The table lists the surface energy and ionisation energy of 6 films with (11-20) faces, calculated with RPBE in SIESTA.

| crystal | crystal structure | film | surface energy (J/m²) | ionisation energy (eV) |
|---|---|---|---|---|
| CsLaNF(11-20) | R3m | 7.7 Å | 0.46 | 1.257 |
| GaAlP2(11-20) | R3m | 3.9 Å | 0.57 | 5.678 |
| Si2Pb(11-20) | P3m1 | 4.2 Å | 0.49 | 4.718 |
| InBP2(11-20) | R3m | 3.7 Å | 0.04 | 5.185 |
| MgSnAs2(11-20) | R3m | 6.5 Å | 0.46 | 4.797 |
| Al2PN(11-20) | R3m | 6.9 Å | 0.47 | 5.122 |

At the extremes of surface energy stand GaAlP2(11-20) with 0.57 J/m² and InBP2(11-20) with 0.04 J/m². In this table, the ionisation energy and the surface energy show no clear connection.